## Elastic constant C13 and density of crystals that contain oxygen

Calculated values of the elastic constant C13 and density for 8 crystals that contain oxygen are collected in the table. The calculations used SevenNet-l3i5 in SevenNet.

| crystal | C13 (GPa) | density (g/cm³) |
|---|---|---|
| CeSnO4 (I4_1/amd) | 99.21 | 5.774 |
| ScTiGa2O6 (R3) | 110.06 | 5.061 |
| Mg2ZnCuO4 (P4mm) | 135.76 | 5.157 |
| AlAsO4 (P3_221) | 17.73 | 3.166 |
| Ba2HfVO6 (P4/mmm) | 91.74 | 7.137 |
| LuGa2InO6 (P-3m1) | 127.78 | 7.232 |
| ZrO2 (P4_2/nmc) | 48.95 | 5.807 |
| Ba3TiSn2O9 (P-3m1) | 82.22 | 6.586 |

For these crystals, the elastic constant C13 does not follow the density in any clear way. At the top of the range of elastic constant C13 is Mg2ZnCuO4 with 135.76 GPa. At the bottom is AlAsO4 with 17.73 GPa. Although CeSnO4 and ZrO2 match closely in density, at 5.774 g/cm³ and 5.807 g/cm³, their elastic constant C13 is clearly different, 99.21 GPa against 48.95 GPa.